## Calculated formation energy, density and maximum zone-centre phonon frequency without LO shift of crystals that contain ruthenium

Below are calculated formation energy, density and maximum zone-centre phonon frequency without LO shift for 11 crystals that contain ruthenium. The values come from PET-MAD-S 1.6 calculations run in UPET.

```
crystal,structure,formation energy (eV/atom),density (g/cm³),"max. phonon at Γ, no LO shift (cm⁻¹)"
TaRuGe,P4/nmm,-0.34,12.25,268.5
NbRu,CsCl type,-0.25,10.14,177.0
PtRu2W,Amm2,-0.10,16.66,206.0
TiAlRu2,Heusler,-0.87,8.29,314.7
Ru2MoCN2,P3m1,0.31,9.02,617.8
Sc2Cu3Ru3C2,P4mm,-0.11,7.72,704.8
TaRu2,P6_422,-0.13,13.81,240.4
RuW,P4/mmm,0.05,15.97,180.7
PaInRu2,Heusler,-0.55,12.60,164.2
CuRu,WC type,0.29,10.68,243.5
Ru3W2,I4/mmm,0.21,15.24,216.8
```

Crystals with a higher maximum zone-centre phonon frequency without LO shift tend to have a lower density. The trend does not hold for TaRu2 compared with NbRu. With a maximum zone-centre phonon frequency without LO shift of 240.4 cm⁻¹ against 177.0 cm⁻¹, TaRu2 still has the higher density, 13.81 g/cm³ against 10.14 g/cm³. The mean density is 15.96 g/cm³ for the 3 crystals that contain tungsten and 10.56 g/cm³ for all others. Of all entries, the density is highest for PtRu2W, at 16.66 g/cm³, and lowest for Sc2Cu3Ru3C2, at 7.72 g/cm³.